Notes on change in volume per atom, density of states near the Fermi level and distance to the site's neighbours in lanthanum-doped crystals

Below are 11 lanthanum-doped crystals with their change in volume per atom, density of states near the Fermi level and distance to the site's neighbours. All values were calculated in the unnamed plane-wave code at the r2SCAN level.

```
crystal,crystal structure,defect,change in volume (%),DOS within 0.4 eV of the Fermi level (states/eV per atom),mean distance to neighbours (Å)
VO2,P4_2/mnm,"La-doped, cell of 24 atoms",16.1,0.2,2.3413
TaIrO4,Pmn2_1,"La-doped, cell of 24 atoms",6.0,0.3,2.3644
WN,WC type,"La-doped, cell of 36 atoms",8.0,0.2,2.4687
MoP,WC type,"La-doped, cell of 36 atoms",4.0,0.4,2.6699
YC2,I4/mmm,"La-doped, cell of 24 atoms",2.9,0.3,2.7251
CaNbPd6,P4/mmm,"La-doped, cell of 32 atoms",1.1,0.2,2.9351
Pa,fcc,"La-doped, cell of 27 atoms",0.6,1.7,3.3059
ThTc2Si2,I4/mmm,"La-doped, +1.6% biaxial strain in the (001) plane, cell of 25 atoms",0.6,0.8,3.3151
ThSbTe,P4/nmm,"La-doped, cell of 24 atoms",0.5,0.4,3.3392
Th3Y,Cu3Au type,"La-doped, cell of 32 atoms",0.4,1.5,3.6177
Y,fcc,"La-doped, cell of 27 atoms",0.4,1.6,3.6310
```

Most crystals with a larger change in volume per atom have a smaller distance to the site's neighbours, but the trend is not strict. Against the trend, La-doped WN has a distance to the site's neighbours of 2.4687 Å, larger than the 2.3644 Å of La-doped TaIrO4, even though its change in volume per atom of 8.0 % is larger than the 6.0 % of La-doped TaIrO4. Taking only the 3 crystals that contain thorium gives a mean change in volume per atom of 0.5 %. All other entries give 4.9 %.